Each of the 8 point defects in crystals that contain titanium below is given with its distance to the site's neighbours and density of states near the Fermi level. These were calculated with PBE in Quantum ESPRESSO.

```
crystal     crystal structure    defect  mean distance to neighbours (Å)  DOS within 0.4 eV of the Fermi level (states/eV per atom)
Ti2Ta2NbC5                R3m    25% Hf                           2.2809                                                      0.283
Ti2GeC               P6_3/mmc    25% Al                           2.9849                                                      0.409
TiSi                     Pnma    25% Ta                           2.6521                                                      0.454
Ti3PtSi4                   Pm    25% Al                           2.6690                                                      0.582
Ti2O                CdI2 type     25% V                           2.0798                                                      0.599
TiCoSi                  P-62m  11.1% As                           2.5314                                                      0.764
TiAl                   P4/mmm   6.25% B                           2.7316                                                      0.837
Hf3Ti3O                    Cm  16.7% Zr                           2.2864                                                      0.881
```

Of these crystals, Ti2GeC with 25% Al has the largest distance to the site's neighbours, at 2.9849 Å. Ti2O with 25% V has the smallest distance to the site's neighbours, at 2.0798 Å. No clear link between density of states near the Fermi level and distance to the site's neighbours appears in these data.